We calculated the density of states near the Fermi level and substitution energy for 14 zirconium-doped crystals with PBE in Quantum ESPRESSO 7.5, and the results are listed below.

```
crystal,crystal structure,defect,DOS within 0.4 eV of the Fermi level (states/eV per atom),substitution energy (eV)
TiCuSb,P6_3/mmc,"Zr-doped, cell of 36 atoms",0.946,-0.4
LiTiO2,I4_1/amd,"Zr-doped, cell of 32 atoms",0.313,0.1
TaNb2CN2,P3m1,"Zr-doped, cell of 24 atoms",0.439,0.2
ScIr2,cubic Laves,"Zr-doped, cell of 24 atoms",0.811,0.1
Hf2TaNbN4,P3m1,"Zr-doped, cell of 32 atoms",0.293,-1.2
Hf2TaWC3,R3m,"Zr-doped, cell of 28 atoms",0.444,-0.3
TaNbN2,Pmma,"Zr-doped, cell of 32 atoms",0.223,-1.0
TaNbRu2,P4/mmm,"Zr-doped, cell of 32 atoms",0.861,-0.2
Hf3TaC2N2,R-3m,"Zr-doped, cell of 32 atoms",0.284,0.0
Hf2TiNbN4,P2/m,"Zr-doped, cell of 32 atoms",0.392,0.0
TaNbC2,P4/mmm,"Zr-doped, cell of 32 atoms",0.351,-0.5
HfTiN2,P3m1,"Zr-doped, cell of 48 atoms",0.367,0.0
TiAl4Cu,P4/nmm,"Zr-doped, cell of 24 atoms",0.672,-0.2
TaNb3C3,R3m,"Zr-doped, cell of 28 atoms",0.405,-0.1
```

The density of states near the Fermi level runs from 0.223 states/eV per atom for Zr-doped TaNbN2 up to 0.946 states/eV per atom for Zr-doped TiCuSb. Knowing the substitution energy of a crystal here does not tell you much about its density of states near the Fermi level. The 6 crystals that contain nitrogen have a mean density of states near the Fermi level of 0.333 states/eV per atom. For the others, the mean is 0.600 states/eV per atom.

A quick note on the defects: they are neutral, and the energies refer to atoms exchanged with the pure elements.